## Calculated Fermi velocity and density of states near the Fermi level for elemental crystals

Each row is one of 8 elemental crystals. The columns give Fermi velocity and density of states near the Fermi level. Every value was calculated with r2SCAN, using GPAW. The geometries are LDA-relaxed.

```
crystal  structure  mean Fermi velocity (×10⁵ m/s)  DOS within 0.2 eV of the Fermi level (states/eV per atom)
Ti          P6/mmm                             2.5                                                       0.78
Ni             bcc                             3.3                                                       1.64
Zr          P6/mmm                             3.7                                                       0.84
Hf          P6/mmm                             3.8                                                       0.67
Ta          P6/mmm                             4.8                                                       0.96
Co             bcc                             5.1                                                       0.90
Mo             fcc                             5.9                                                       1.11
Au          I4/mmm                            14.9                                                       0.26
```

The density of states near the Fermi level and the Fermi velocity show no clear relation in this table. No crystal here exceeds Ni in density of states near the Fermi level, at 1.64 states/eV per atom. None falls below Au, at 0.26 states/eV per atom.